Calculated Debye temperature and Fermi velocity of crystals with the Heusler structure that contain molybdenum

Using the unnamed code with PBEsol, we obtained the Debye temperature and Fermi velocity of 9 crystals with the Heusler structure that contain molybdenum, listed below.

| crystal | elastic Debye temperature (K) | mean Fermi velocity (×10⁵ m/s) |
|---|---|---|
| AlRu2Mo | 437.3 | 2.546 |
| TaWMo2 | 386.5 | 7.348 |
| TiNbMo2 | 311.2 | 5.151 |
| Ti2PtMo | 404.4 | 3.591 |
| AlFe2Mo | 436.9 | 1.897 |
| Ti2CuMo | 414.3 | 3.672 |
| ZrNbMo2 | 292.3 | 5.562 |
| TaW2Mo | 355.9 | 7.877 |
| Ti2RuMo | 405.4 | 4.841 |

In this set, the Debye temperature spans 292.3 K (ZrNbMo2) to 437.3 K (AlRu2Mo). As a general tendency, the Fermi velocity is lower in crystals whose Debye temperature is higher. An exception appears for TaWMo2 and TiNbMo2, where TaWMo2 has the higher Debye temperature (386.5 K against 311.2 K) but a higher Fermi velocity (7.348 ×10⁵ m/s against 5.151 ×10⁵ m/s). Another counterexample comes from TaW2Mo and ZrNbMo2. Although TaW2Mo shows the higher Debye temperature of the two, at 355.9 K against 292.3 K, its Fermi velocity is higher, with 7.877 ×10⁵ m/s for TaW2Mo and 5.562 ×10⁵ m/s for ZrNbMo2.